**Minimum direct gaps of crystals of three elements**

VASP 6.6.1 calculations with r2SCAN+rVV10 give the minimum direct gaps listed here for 16 crystals of three elements. Atomic positions and cells were first relaxed with PBE+D3(BJ). The mean atomic mass follows directly from the composition and was not calculated.

\begin{tabular}{lrr}
\hline
crystal & mean atomic mass (u) & minimum direct gap (eV) \\
\hline
HfCdBr6 (R3) & 96.29 & 3.32 \\
BiIO (P4/nmm) & 117.29 & 2.16 \\
AlGa2N3 (P-6m2) & 34.74 & 2.06 \\
SbAsI6 (R3) & 119.76 & 2.06 \\
Mo2Se3S (P-3m1) & 76.81 & 1.54 \\
SiSn3S8 (C2/m) & 53.39 & 1.53 \\
Sn5Se2S8 (P-3m1) & 67.20 & 1.49 \\
AgSbO2 (P4mm) & 65.41 & 1.31 \\
GeSnS4 (P2/m) & 53.26 & 1.30 \\
W2Se3S (P2/m) & 106.11 & 1.28 \\
ZrSeS (R3m) & 67.42 & 1.23 \\
HgIBr (P-4m2) & 135.80 & 1.14 \\
AgIO4 (I-42m) & 49.79 & 1.00 \\
Sn2Se3S (Pm) & 84.40 & 0.99 \\
WTeSe (P-6m2) & 130.14 & 0.76 \\
TaVSe5 (Pm) & 89.54 & 0.50 \\
\hline
\end{tabular}

- The largest minimum direct gap belongs to HfCdBr6 (3.32 eV), the smallest to TaVSe5 (0.50 eV).
- Here the minimum direct gap says little about the mean atomic mass.
- Mean minimum direct gap: 1.11 eV for the 7 crystals that contain selenium, 1.76 eV for the rest.
- GeSnS4 and W2Se3S have nearly the same minimum direct gap, 1.30 eV and 1.28 eV, but their mean atomic mass differs clearly: 53.26 u against 106.11 u.